Point defects in crystals that contain tungsten: defect formation energy, maximum shift of a host atom and outward shift of the neighbours

Calculated values of defect formation energy, maximum shift of a host atom and outward shift of the neighbours for 11 point defects in crystals that contain tungsten follow. Method: PBE+D3(BJ), program: VASP 6.6.1.

| crystal | crystal structure | defect | defect formation energy (eV) | max. shift of a host atom (Å) | mean outward shift of neighbours (Å) |
|---|---|---|---|---|---|
| WMoSe4 | Pmma | Se-on-Mo antisite, cell of 24 atoms | 5.15 | 0.164 | 0.1 |
| Nb2W2Se5S3 | P3m1 | Se-on-S antisite (site 3 of 3), cell of 36 atoms | 0.53 | 0.050 | 0.0 |
| WMoTeS3 | P3m1 | S-on-Mo antisite, cell of 24 atoms | 5.85 | 0.137 | 0.0 |
| NbWSe3S | P3m1 | Nb vacancy, cell of 23 atoms | 4.83 | 0.143 | 0.0 |
| TaWMo2Se8 | Pmm2 | Ta-on-Mo antisite (site 2 of 2), cell of 24 atoms | -0.31 | 0.032 | 0.0 |
| NbW3Se8 | Pmm2 | Nb-on-Se antisite (site 2 of 4), cell of 24 atoms | 3.15 | 0.182 | 0.0 |
| WMoSeS3 | P3m1 | W-on-Mo antisite, cell of 24 atoms | 0.16 | 0.005 | 0.0 |
| ReWMo2Se8 | Pmm2 | Re-on-Mo antisite (site 1 of 2), cell of 24 atoms | 1.64 | 0.021 | 0.0 |
| WSeS | P-3m1 | S vacancy (site 1 of 2), cell of 35 atoms | 3.68 | 0.040 | 0.0 |
| NbWSe2S2 | P-6m2 | W-on-Nb antisite, cell of 24 atoms | 0.68 | 0.066 | 0.0 |
| WMo3Se2S6 | P3m1 | Se vacancy (next to 3 W), cell of 35 atoms | 2.68 | 0.069 | -0.1 |

The defect formation energy and the maximum shift of a host atom tend to increase together across the table. Compare the S-on-Mo antisite in WMoTeS3 with the Nb-on-Se antisite in NbW3Se8: defect formation energy 5.85 eV and 3.15 eV, maximum shift of a host atom 0.137 Å and 0.182 Å. Here the higher defect formation energy comes with the smaller maximum shift of a host atom. Likewise, the Re-on-Mo antisite in ReWMo2Se8 has a higher defect formation energy than the Se-on-S antisite in Nb2W2Se5S3, with 1.64 eV against 0.53 eV, but a smaller maximum shift of a host atom, with 0.021 Å against 0.050 Å. The defect formation energy is highest for the S-on-Mo antisite in WMoTeS3 at 5.85 eV and lowest for the Ta-on-Mo antisite in TaWMo2Se8 at -0.31 eV.

Defect energies are for neutral defects, with atoms exchanged with the pure elements.